Electron affinity, minimum direct gap and ionisation energy of sheets that contain zirconium

Here we have 15 sheets that contain zirconium, and for each of them the electron affinity, minimum direct gap and ionisation energy as calculated with r2SCAN+rVV10. The calculations were run in VASP. The geometry of each crystal comes from an earlier relaxation with PBE+D3(BJ).

```json
[
  {"crystal": "ZrHfN2Cl2", "form": "2 layers", "electron affinity (eV)": 4.56, "minimum direct gap (eV)": 2.6, "ionisation energy (eV)": 6.839},
  {"crystal": "ZrBrN", "form": "turned 180°, Br over N", "electron affinity (eV)": 4.69, "minimum direct gap (eV)": 2.3, "ionisation energy (eV)": 6.512},
  {"crystal": "ZrSe3", "form": "single layer", "electron affinity (eV)": 5.04, "minimum direct gap (eV)": 0.9, "ionisation energy (eV)": 5.533},
  {"crystal": "Zr2HfSe6", "form": "single layer", "electron affinity (eV)": 5.14, "minimum direct gap (eV)": 1.5, "ionisation energy (eV)": 5.851},
  {"crystal": "ZrHf3Se8", "form": "2 layers", "electron affinity (eV)": 5.14, "minimum direct gap (eV)": 0.7, "ionisation energy (eV)": 5.814},
  {"crystal": "ZrSe2", "form": "single layer", "electron affinity (eV)": 5.20, "minimum direct gap (eV)": 1.4, "ionisation energy (eV)": 5.869},
  {"crystal": "ZrHf2S6", "form": "single layer", "electron affinity (eV)": 5.20, "minimum direct gap (eV)": 2.1, "ionisation energy (eV)": 6.693},
  {"crystal": "ZrHfSe4", "form": "3 layers", "electron affinity (eV)": 5.24, "minimum direct gap (eV)": 0.6, "ionisation energy (eV)": 5.806},
  {"crystal": "ZrSnSe3S", "form": "single layer", "electron affinity (eV)": 5.25, "minimum direct gap (eV)": 1.3, "ionisation energy (eV)": 6.317},
  {"crystal": "ZrHf4S10", "form": "2 layers", "electron affinity (eV)": 5.26, "minimum direct gap (eV)": 1.5, "ionisation energy (eV)": 6.667},
  {"crystal": "Zr3Se2S4", "form": "2 layers", "electron affinity (eV)": 5.34, "minimum direct gap (eV)": 1.1, "ionisation energy (eV)": 6.259},
  {"crystal": "ZrS2", "form": "2 layers", "electron affinity (eV)": 5.35, "minimum direct gap (eV)": 2.0, "ionisation energy (eV)": 6.688},
  {"crystal": "ZrSeS", "form": "4 layers", "electron affinity (eV)": 5.86, "minimum direct gap (eV)": 0.9, "ionisation energy (eV)": 6.234},
  {"crystal": "ZrSnSe2S2", "form": "single layer", "electron affinity (eV)": 6.26, "minimum direct gap (eV)": 1.1, "ionisation energy (eV)": 6.477},
  {"crystal": "ZrSnS4", "form": "3 layers", "electron affinity (eV)": 6.44, "minimum direct gap (eV)": 1.2, "ionisation energy (eV)": 6.861}
]
```

No crystal in the table exceeds ZrSnS4 in ionisation energy, which reaches 6.861 eV there, and none falls below ZrSe3, at 5.533 eV. If we compare the ionisation energy with the minimum direct gap, we find that the two rise together for the most part. The tendency does not always hold. For ZrSnSe2S2 the ionisation energy is 6.477 eV, for Zr2HfSe6 it is 5.851 eV. The minimum direct gap of ZrSnSe2S2 is 1.1 eV, which is smaller than the 1.5 eV of Zr2HfSe6.